The table gives formation energy, density and volume per atom for 9 crystals that contain aluminium, calculated with r2SCAN in the unnamed plane-wave code.

| crystal | structure | formation energy (eV/atom) | density (g/cm³) | volume per atom (Å³) |
|---|---|---|---|---|
| ZnAl2PbO6 | P-6m2 | −1.6350 | 6.1 | 11.5 |
| Al3GaAs3P | Pm | −0.6016 | 3.8 | 22.2 |
| Ta2AlCN2 | Pm | −0.5910 | 10.6 | 11.2 |
| TiAlWC | P-3m1 | −0.4473 | 8.4 | 13.4 |
| Ta2Al3C4 | P6_3/mmc | −0.4071 | 8.1 | 11.1 |
| Al2Ga2InSb4As | C2 | −0.2704 | 5.0 | 28.9 |
| TiAl2GaSb4 | P-4m2 | −0.1496 | 4.5 | 30.0 |
| AlInBSb3 | Cm | 0.0674 | 5.3 | 26.9 |
| AlCu2Sn3 | Fmm2 | 0.1439 | 7.4 | 19.1 |

TiAl2GaSb4 has the largest volume per atom in the table, at 30.0 Å³, and Ta2Al3C4 the smallest, at 11.1 Å³. On the whole, the volume per atom is smaller where the density is higher.

Al2Ga2InSb4As and Al3GaAs3P are an exception. The density of Al2Ga2InSb4As, 5.0 g/cm³, exceeds that of Al3GaAs3P, 3.8 g/cm³, yet the volume per atom of Al2Ga2InSb4As is larger: 28.9 Å³ against 22.2 Å³. Heavier atoms make Al2Ga2InSb4As denser than Al3GaAs3P: they average 87.02 u, compared with 50.80 u. That outweighs the larger volume per atom of Al2Ga2InSb4As, since density is mean atomic mass divided by volume per atom. Among the crystals, the 3 that contain antimony average 28.6 Å³ in volume per atom. The others average 14.8 Å³.

Some of these crystals exist only on paper. Calculations of this sort do not show whether they can all be made.